Table of crystals that contain iron with net spin moment per atom, mean nearest-neighbour distance and density

The numbers below are calculated, not measured: net spin moment per atom, mean nearest-neighbour distance and density for 17 crystals that contain iron, obtained with PBEsol in the unnamed plane-wave code.

```
crystal	net moment per atom (μB)	mean nearest-neighbour distance (Å)	density (g/cm³)
Fe3Co2Pt3 (P-4m2)	1.588	2.589	14.2
FePt (C2/m)	1.594	2.585	15.5
Fe4Ni7Pt5 (P-4m2)	1.174	2.563	13.6
Fe3CoAuPd (Amm2)	1.685	2.534	11.5
FeCu3 (Cu3Au type)	0.652	2.531	8.9
MnFe3Ni7Pt5 (P2)	1.194	2.526	13.5
FeCu3 (P4/mmm)	0.000	2.498	8.9
FeCo2Ni (P3m1)	1.542	2.437	9.1
Fe7Co (Immm)	2.206	2.419	8.5
MnFe2Co (P4/mmm)	1.846	2.412	8.7
MnFeCo (P3m1)	0.055	2.399	9.3
TiFeCu2Se4 (I-42m)	0.000	2.384	5.4
Sr2FeTeO6 (I4/m)	0.413	2.128	6.0
Fe4Se3F5 (Cmcm)	1.220	2.080	4.9
FeF2 (P4_2/mnm)	0.000	1.969	4.4
RbFeH4 (P4/mmm)	0.000	1.811	3.7
Fe4TeSO12 (Cmmm)	0.472	1.810	5.7
```

The mean nearest-neighbour distance ranges from 1.810 Å for Fe4TeSO12 up to 2.589 Å for Fe3Co2Pt3. Looking down the columns, crystals with a larger mean nearest-neighbour distance usually also show a higher density. For FeCu3 (Cu3Au type) and MnFeCo, the mean nearest-neighbour distance is 2.531 Å and 2.399 Å, and the density is 8.9 g/cm³ and 9.3 g/cm³. Here the crystal with the larger mean nearest-neighbour distance has the lower density, against the tendency.

Keep in mind that calculations like these do not tell you whether all of these crystals can be made. Some of them exist only on paper.